### Values of c-axis phonon-limited resistivity at 300 K and Fermi velocity for a set of crystals that contain zirconium

We look at 16 crystals that contain zirconium in this table. The columns hold the c-axis phonon-limited resistivity at 300 K and Fermi velocity. Every value was calculated with the unnamed plane-wave code using r2SCAN.

```
crystal           c-axis phonon-limited resistivity at 300 K (μΩ cm)  mean Fermi velocity (×10⁵ m/s)
ZrHfN2 (R-3m)                                                     22                            8.56
ZrNbCN (R3m)                                                      45                            6.71
ZrVC2 (R-3m)                                                      44                            4.14
ZrTiC (R3m)                                                       49                            3.24
ZrTaCN (R3m)                                                      29                            7.60
LaZrN2 (R-3m)                                                     23                            7.37
ZrVC (R3m)                                                        36                            3.21
ZrTiCN (R3m)                                                      15                            6.77
ZrS (NiAs type)                                                   37                            3.87
ZrHfAsC (P3m1)                                                   192                            3.27
Zr2TiAl (P4/mmm)                                                  68                            3.31
ZrNbN2 (P-6m2)                                                    22                            4.26
Zr3In (I4/mmm)                                                   105                            3.33
ZrTaCN (P3m1)                                                     16                            5.08
ZrAlC2 (R-3m)                                                     25                            4.52
ZrHfCN (P4/mmm)                                                   12                            9.04
```

The c-axis phonon-limited resistivity at 300 K and the Fermi velocity tend to move in opposite directions in this table. A crystal with a higher c-axis phonon-limited resistivity at 300 K will most often have a lower Fermi velocity. A few may break the pattern. The trend does not hold for every pair. Compare ZrTaCN (R3m) with ZrTaCN (P3m1). The c-axis phonon-limited resistivity at 300 K of ZrTaCN (R3m) is 29 μΩ cm, that of ZrTaCN (P3m1) is 16 μΩ cm. But the Fermi velocity of ZrTaCN (R3m) is higher, at 7.60 ×10⁵ m/s against 5.08 ×10⁵ m/s. The mean c-axis phonon-limited resistivity at 300 K is 23 μΩ cm for the 8 crystals that contain nitrogen. It is 70 μΩ cm for the others in the table. Which crystal has the highest c-axis phonon-limited resistivity at 300 K? It is ZrHfAsC, at 192 μΩ cm. The lowest belongs to ZrHfCN, at 12 μΩ cm.

Keep in mind that not every crystal here has been made. Some exist only on paper, and the calculations cannot tell which.